All values in the table were calculated with SevenNet-l3i5 using SevenNet 0.13.0. They cover the elastic constant C12 and maximum zone-centre phonon frequency without LO shift of 13 crystals of two elements.

```
crystal  structure  C12 (GPa)  max. phonon at Γ, no LO shift (cm⁻¹)
Cu2O         Pn-3m        102                                567.00
Si3Ge        P-4m2         46                                441.38
SrTl     CsCl type         22                                 69.66
Pd2Si     P6_3/mmc        244                                329.81
CoCu2       I4/mmm         85                                307.89
YB6          Pm-3m         77                               1359.80
VMn2      P6_3/mmc        211                                416.76
LaN      rock salt        109                                131.66
Co3Ru4        R-3m        254                                322.73
FePd          R-3m        172                                170.49
Fe2Re     P6_3/mmc        162                                425.05
Co7Cu       P4/mmm        136                                245.92
Cr2Ga       I4/mmm        140                                309.78
```

In the table, SrTl has the lowest elastic constant C12, 22 GPa, and Co3Ru4 the highest, 254 GPa. The maximum zone-centre phonon frequency without LO shift does not follow the elastic constant C12 in any clear way.